Below are the net spin moments per atom of 9 crystals that contain selenium. They were calculated with the unnamed code, using HSE06. These calculations started from structures that had already been relaxed with PBEsol. Unlike the other columns, the mean atomic mass was obtained from the formula alone.

| crystal | mean atomic mass (u) | net moment per atom (μB) |
|---|---|---|
| SrMnSeO6 (P312) | 35 | 0.333 |
| VSe (NiAs type) | 65 | 1.479 |
| MnSe (Cmc2_1) | 67 | 0.000 |
| CrNiSe2 (P-3m1) | 67 | 0.500 |
| Ba4Co2Cu4Se3SO4 (Amm2) | 70 | 0.333 |
| ZrVSe4 (Pc) | 76 | 0.169 |
| Mn2TeSe (C222) | 79 | 0.000 |
| MnPtSe2 (Pmma) | 102 | 1.049 |
| MnPtTeSe (Pmma) | 114 | 1.103 |

Comparing net spin moment per atom with mean atomic mass for these crystals gave no clear tendency in either direction.